# Point defects in crystals that contain magnesium: distance to the site's neighbours, maximum gap near the Fermi level and change in volume per atom

Logged here are 11 point defects in crystals that contain magnesium with their distance to the site's neighbours, maximum gap near the Fermi level and change in volume per atom, computed at the r2SCAN level using VASP 6.6.1.

```
crystal   crystal structure                      defect  mean distance to neighbours (Å)  max. gap near the Fermi level (eV)  change in volume (%)
CaMgC2O6                R-3  Al-doped, cell of 40 atoms                           1.7251                                4.79                   1.9
SrMg2N2               P-3m1   S-doped, cell of 30 atoms                           2.4844                                2.31                   4.1
MgH2                 rutile  Cu-doped, cell of 48 atoms                           1.7735                                2.12                  -1.9
MgCdTe2                P3m1  Bi-doped, cell of 36 atoms                           2.8681                                1.29                   0.4
MgZnO2                  R3m  Ni-doped, cell of 32 atoms                           1.9657                                1.24                  -0.2
MgMoO4                 P2/c                     6.25% P                           2.2007                                1.04                   8.4
Mg3P2                 Pn-3m                      25% Se                           2.8039                                1.00                   2.7
BaMg2Bi2              P-3m1                    16.7% Sn                           2.9042                                0.91                  -0.4
MgHgTe2                 R3m  Na-doped, cell of 28 atoms                           2.9672                                0.64                   0.9
Mg3Sb2                P-3m1  Li-doped, cell of 45 atoms                           2.9981                                0.56                  -0.5
MgHgTeSe               P3m1                    11.1% Al                           2.5865                                0.25                   0.2
```

There is a general tendency in the table for a larger distance to the site's neighbours to go with a smaller maximum gap near the Fermi level, although it does not hold for every pair. Compare BaMg2Bi2 with 16.7% Sn and MgHgTeSe with 11.1% Al. Although BaMg2Bi2 with 16.7% Sn has the larger distance to the site's neighbours (2.9042 Å, with 2.5865 Å for MgHgTeSe with 11.1% Al), its maximum gap near the Fermi level is larger, at 0.91 eV against 0.25 eV. Splitting the table, the 3 crystals that contain oxygen average 1.9638 Å in distance to the site's neighbours, and the rest average 2.6732 Å.